# Computed minimum direct gap and ionisation energy of films that contain silicon

Calculations with AM05 in SIESTA supplied the minimum direct gap and ionisation energy shown here for 6 films that contain silicon. Prior to these calculations, PBE was used to relax the structures.

| crystal | crystal structure | film | minimum direct gap (eV) | ionisation energy (eV) |
|---|---|---|---|---|
| SiO2(110) | I-4 | 18.8 Å | 3.971 | 8.1 |
| ZnSiO3(100) | C2/m | 11.8 Å | 1.310 | 6.2 |
| Si2GeSn(11-20) | P3m1 | 4.1 Å, H-capped | 2.771 | 5.3 |
| SiC(10-10) | P6_3mc | 10.7 Å, H-capped | 2.473 | 4.9 |
| TiSi3C4(11-20) | P3m1 | 6.3 Å | 1.034 | 4.7 |
| Si2Ge(001) | C2/c | 6.5 Å, H-capped | 1.220 | 4.5 |

Values of ionisation energy range from 4.5 eV for Si2Ge(001) up to 8.1 eV for SiO2(110). Minimum direct gap and ionisation energy tend to rise together here: where the minimum direct gap is larger, the ionisation energy is usually higher too. For Si2GeSn(11-20) (minimum direct gap 2.771 eV, ionisation energy 5.3 eV) and ZnSiO3(100) (minimum direct gap 1.310 eV, ionisation energy 6.2 eV), the tendency fails: the larger minimum direct gap belongs to Si2GeSn(11-20), yet its ionisation energy is lower.